## Crystals that contain oxygen, calculated minimum direct gaps

This table covers 8 crystals that contain oxygen. Listed are minimum direct gaps, calculated at the PBE0 level with VASP 6.6.1. Geometries come from an earlier relaxation with PBE. Mean atomic mass is taken from the formula and is not an output of the calculations.

| crystal | structure | mean atomic mass (u) | minimum direct gap (eV) |
|---|---|---|---|
| HfSnPb2O6 | P4/mmm | 80.8 | 4.327 |
| PbTiO3 | I4/m | 60.6 | 4.372 |
| HfSnO4 | P-42_1m | 60.2 | 4.803 |
| Hf2GeSnO8 | Cmm2 | 56.4 | 4.740 |
| ZrHfGe2O8 | Cmm2 | 45.2 | 4.753 |
| Zr2HfSiO8 | Cmm2 | 43.1 | 4.908 |
| BaSrTi2O6 | Fm-3m | 41.7 | 3.912 |
| K2O | antifluorite | 31.4 | 4.078 |

At the top of the minimum direct gap range is Zr2HfSiO8 with 4.908 eV. At the bottom is BaSrTi2O6 with 3.912 eV. The data show no consistent pattern between mean atomic mass and minimum direct gap.

These calculations do not show whether all of these crystals can be made. Some exist only on paper.